Crystals of space group I4/mcm: lattice parameter c, formation energy and volume per atom

Calculations with r2SCAN+D3(BJ)-ATM in the unnamed plane-wave code gave the lattice parameter c, formation energy and volume per atom of 7 crystals of space group I4/mcm. The table shows the results.

| crystal | c (Å) | formation energy (eV/atom) | volume per atom (Å³) |
|---|---|---|---|
| Th2Ag | 5.75 | −0.0667 | 27.651 |
| Th2Tl | 6.14 | −0.1727 | 30.849 |
| Th2Al | 5.55 | −0.2584 | 27.837 |
| Th2In | 5.95 | −0.2791 | 30.410 |
| SrTiO3 | 7.81 | −3.5027 | 11.837 |
| SrZrO3 | 8.35 | −3.6286 | 13.828 |
| BaZrO3 | 8.40 | −3.6416 | 14.775 |

The lowest formation energy belongs to BaZrO3 (−3.6416 eV/atom). The highest belongs to Th2Ag (−0.0667 eV/atom). The lattice parameter c tends to fall as the formation energy rises. When the formation energy is higher, the lattice parameter c is mostly smaller. Th2Ag and Th2Al go against this trend. Th2Ag has the higher formation energy of the two, −0.0667 eV/atom against −0.2584 eV/atom. Yet its lattice parameter c is larger: 5.75 Å against 5.55 Å.